Below are the distance to the site's neighbours and change in volume per atom for 6 point defects in crystals that contain mercury. I obtained every value from PBE calculations run in VASP 6.6.1.

\begin{tabular}{lrrrr}
\hline
crystal & crystal structure & defect & mean distance to neighbours (Å) & change in volume (\%) \\
\hline
HgZnTe2 & P3m1 & 16.7\% Bi & 3.148 & 1.611 \\
CdHgTeSe & Pmm2 & 12.5\% Cl & 3.099 & 1.001 \\
Cd4HgTe5 & R3m & Sb-doped, cell of 30 atoms & 3.055 & 2.027 \\
CsK3Hg4Sb4 & P2/m & 12.5\% In & 2.844 & 0.613 \\
MgHg2Te2Se & P3m1 & 12.5\% Ag & 2.715 & -1.510 \\
ZnHgSeS & R3m & 25\% Au, +3\% biaxial strain in the (0001) plane & 2.565 & -1.086 \\
\hline
\end{tabular}

As far as I can see, the distance to the site's neighbours tends to follow the change in volume per atom: where the change in volume per atom is larger, the distance to the site's neighbours is usually larger too. The trend fails for Sb-doped Cd4HgTe5 and HgZnTe2 with 16.7% Bi. Sb-doped Cd4HgTe5 leads in change in volume per atom, 2.027 % to 1.611 %, and yet its distance to the site's neighbours of 3.055 Å is smaller than the 3.148 Å of HgZnTe2 with 16.7% Bi.